For 9 point defects in crystals that contain copper we calculated the maximum atomic spin moment and distance to the site's neighbours with PBEsol in VASP 6.6.1, and the table collects those values.

| crystal | crystal structure | defect | max. spin moment of an atom (μB) | mean distance to neighbours (Å) |
|---|---|---|---|---|
| MnCuSb | half-Heusler | Bi-doped, cell of 24 atoms | 3.9 | 2.648 |
| CrCuS2 | R3m | Al-doped, cell of 28 atoms | 2.8 | 2.467 |
| Cu2ZnSnS4 | I-42m | Co-doped, cell of 32 atoms | 1.7 | 2.212 |
| GaCuSe2 | I-42d | Mo-doped, cell of 32 atoms | 0.8 | 2.423 |
| CuInS2 | I-42d | Co-doped, cell of 32 atoms | 1.6 | 2.208 |
| Ni2CuO4 | spinel | 12.5% Pd | 0.5 | 2.012 |
| Fe2Co3Cu3 | P-4m2 | 8.33% Ni | 2.6 | 2.487 |
| MnAl2Cu | P4/mmm | Co-doped, cell of 32 atoms | 2.1 | 2.605 |
| Co2NiCu2 | P3m1 | 25% Li | 1.6 | 2.533 |

So distance to the site's neighbours and maximum atomic spin moment tend to rise together, and a larger distance to the site's neighbours generally means a larger maximum atomic spin moment. If you compare Co-doped MnAl2Cu with Al-doped CrCuS2, it goes against the trend. Co-doped MnAl2Cu has the larger distance to the site's neighbours (2.605 Å against 2.467 Å), and still its maximum atomic spin moment (2.1 μB) is smaller than that of Al-doped CrCuS2 (2.8 μB).